This table gives calculated density and mean nearest-neighbour distance for 9 crystals of space group Cm that contain chlorine. The method is PBE, and the calculations were done in CP2K 2026.2. The mean atomic mass is taken from the formula of each crystal. It is not a result of the calculations.

| crystal | density (g/cm³) | mean atomic mass (u) | mean nearest-neighbour distance (Å) |
|---|---|---|---|
| Sr2Pb2As3Cl3 | 5.197 | 92 | 2.90 |
| Cs2Sn4Br5Cl5 | 3.763 | 82 | 2.87 |
| Sr2Sn2As3Cl3 | 4.180 | 74 | 2.80 |
| Sr2Ge2As3Cl3 | 3.853 | 65 | 2.71 |
| Bi3SbAsClO4 | 7.699 | 92 | 2.40 |
| Bi3SbPClO4 | 7.466 | 88 | 2.38 |
| NiH4BrClO2 | 2.827 | 23 | 1.43 |
| MnH4BrClO2 | 2.545 | 23 | 1.42 |
| MgH4BrClO2 | 2.188 | 20 | 1.41 |

The mean nearest-neighbour distance ranges from 1.41 Å for MgH4BrClO2 to 2.90 Å for Sr2Pb2As3Cl3. There is a broad trend in the table. A larger mean nearest-neighbour distance tends to go with a higher mean atomic mass, though not in every case. Cs2Sn4Br5Cl5 and Bi3SbAsClO4 go against this. Although Cs2Sn4Br5Cl5 has the larger mean nearest-neighbour distance of the two (2.87 Å and 2.40 Å), its mean atomic mass of 82 u is lower than the 92 u of Bi3SbAsClO4.